# The surface energy and density of states near the Fermi level of films that contain cobalt

Calculated with r2SCAN+rVV10 in the unnamed plane-wave code, the surface energy and density of states near the Fermi level of 8 films that contain cobalt are set out below.

```
crystal             crystal structure    film  surface energy (J/m²)  DOS within 0.2 eV of the Fermi level (states/eV per atom)
Co3Si(0001)                  P6_3/mmc   3.9 Å                    2.7                                                      1.680
CoRe3(10-10)                 P6_3/mmc  13.8 Å                    3.9                                                      0.897
CoSn2(101)                     I4/mcm   6.1 Å                    1.0                                                      0.625
Co2NiSi6(11-20)                 P-3m1   3.8 Å                    1.9                                                      0.476
CoAuSi2(100)                   Pmn2_1   3.5 Å                    1.5                                                      0.335
CoPtSi4(11-20)                   R-3m   3.9 Å                    1.7                                                      0.427
Ti2CoNi2Si4(11-20)               P3m1   7.7 Å                    2.4                                                      0.553
CoS(10-10)                  NiAs type   5.7 Å                    0.9                                                      0.955
```

The surface energy ranges from 0.9 J/m² for CoS(10-10) to 3.9 J/m² for CoRe3(10-10). No clear pattern links the surface energy to the density of states near the Fermi level in these data.